Calculated formation energy and effective electron mass of crystals of four elements

Calculations with r2SCAN, performed in the unnamed plane-wave code, provide the formation energy and effective electron mass of 9 crystals of four elements, which are shown in the table.

```
crystal     structure  formation energy (eV/atom)  electron mass (mₑ)
Zn3Cd2SeS4      I-4m2                      -0.888                0.17
Y3Ga2InN6          Cm                      -0.934                0.19
MgZn4S3O2        Imm2                      -1.354                0.22
Rb2LiSbI6       Fm-3m                      -1.236                0.36
LuYAl6O12          P1                      -3.324                0.43
YBiSeO2          Cmcm                      -2.209                0.59
Ba3Zr2PbO9      P-3m1                      -3.045                0.65
Ti2GeSnO8        Immm                      -2.565                0.67
Th2SiGeO8       I-4m2                      -3.319                0.74
```

The highest formation energy in the table belongs to Zn3Cd2SeS4 (-0.888 eV/atom), while LuYAl6O12 has the lowest (-3.324 eV/atom). A larger effective electron mass usually goes together with a lower formation energy in this table. A case that does not fit is that of Ti2GeSnO8 and LuYAl6O12. The effective electron mass is 0.67 mₑ for Ti2GeSnO8 and 0.43 mₑ for LuYAl6O12, and the formation energy is -2.565 eV/atom and -3.324 eV/atom, so the crystal with the larger effective electron mass here has the higher formation energy. The mean formation energy is -2.636 eV/atom among the 6 crystals that contain oxygen and -1.019 eV/atom among those that do not.